Table of change in volume per atom and distance to the site's neighbours for point defects in crystals that contain hydrogen

So far I have finished 10 point defects in crystals that contain hydrogen. The table shows their change in volume per atom and distance to the site's neighbours, all calculated with PET-OMat-S in UPET 0.3.1.

| crystal | crystal structure | defect | change in volume (%) | mean distance to neighbours (Å) |
|---|---|---|---|---|
| ZnGeH6 | R-3 | Sb-doped, cell of 32 atoms | 10.9 | 1.92 |
| LiH2N | I-4 | 25% C | 5.1 | 1.11 |
| LaCeH4 | R-3m | 25% Sr | 2.3 | 2.51 |
| SrLiTiH6 | F-43m | Cd-doped, cell of 36 atoms | 2.1 | 1.98 |
| CaLiIrH6 | F-43m | Zn-doped, cell of 36 atoms | 1.8 | 2.48 |
| NaZnH3 | cubic perovskite | Cd-doped, cell of 40 atoms | 1.4 | 2.71 |
| KVH3 | cubic perovskite | Mo-doped, cell of 40 atoms | 0.6 | 1.94 |
| SrAlSnH | P3m1 | Si-doped, cell of 36 atoms | −1.7 | 2.52 |
| RbKH2 | R-3m | Na-doped, cell of 28 atoms | −2.7 | 2.72 |
| Ba2H3NO6 | P-62m | Sr-doped, cell of 24 atoms | −4.0 | 2.85 |

As far as I can see, the change in volume per atom tends to run against the distance to the site's neighbours: where the distance to the site's neighbours is larger, the change in volume per atom is usually smaller. The trend fails for LaCeH4 with 25% Sr and Mo-doped KVH3. LaCeH4 with 25% Sr leads in distance to the site's neighbours, 2.51 Å to 1.94 Å, and yet its change in volume per atom of 2.3 % is larger than the 0.6 % of Mo-doped KVH3. Sr-doped Ba2H3NO6 comes out with the largest distance to the site's neighbours in the table, 2.85 Å, while the smallest distance to the site's neighbours, 1.11 Å, belongs to LiH2N with 25% C. Sb-doped ZnGeH6 and Mo-doped KVH3 have nearly the same distance to the site's neighbours (1.92 Å and 1.94 Å), yet their change in volume per atom differs clearly, at 10.9 % against 0.6 %.